### Volume per atom and maximum atomic spin moment for a set of crystals that contain tellurium

Listed below are the calculated volume per atom and maximum atomic spin moment of 14 crystals that contain tellurium. The calculations were done with PBE+D3(BJ) in GPAW. The mean atomic mass in the table is not a result of the calculations. It follows directly from the chemical formula.

| crystal | structure | volume per atom (Å³) | max. spin moment of an atom (μB) | mean atomic mass (u) |
|---|---|---|---|---|
| TiMoTe2S2 | P-6m2 | 20.649 | 0.17 | 77.2 |
| ReTeSe | P3m1 | 21.160 | 0.36 | 130.9 |
| Re4Te3Se2S3 | P3m1 | 19.709 | 0.41 | 115.1 |
| VMoTe3S | P3m1 | 21.983 | 0.69 | 93.6 |
| Nb3VTe4Se4 | P3m1 | 22.271 | 0.76 | 96.3 |
| VMoTe2Se2 | P3m1 | 21.649 | 0.78 | 93.3 |
| VTeSe | P-3m1 | 21.694 | 0.83 | 85.8 |
| VSnTe2S2 | P-6m2 | 22.535 | 0.84 | 81.5 |
| VBiTe4 | Pmn2_1 | 28.562 | 1.24 | 128.4 |
| Hf3V2Te4Se6 | P3m1 | 23.971 | 1.25 | 108.1 |
| VSbTe4 | P6_3/mmc | 26.842 | 1.27 | 113.9 |
| VPt2Te2Se4 | C2/m | 21.611 | 1.52 | 112.5 |
| Cr2SiGeTe6 | R3 | 26.275 | 2.81 | 97.0 |
| CrSiTe3 | R-3 | 26.021 | 2.81 | 92.6 |

In most cases, a larger volume per atom goes together with a larger maximum atomic spin moment. The trend does not hold for Nb3VTe4Se4 and VPt2Te2Se4. Although Nb3VTe4Se4 has the larger volume per atom of the two (22.271 Å³ against 21.611 Å³), its maximum atomic spin moment is smaller than that of VPt2Te2Se4 (0.76 μB against 1.52 μB). If the table is split into the 4 crystals that contain sulfur and the others, the mean maximum atomic spin moment is 0.53 μB for the first group and 1.36 μB for the second.

It should be kept in mind that such calculations cannot tell whether every one of these crystals can actually be made. Some are known only on paper.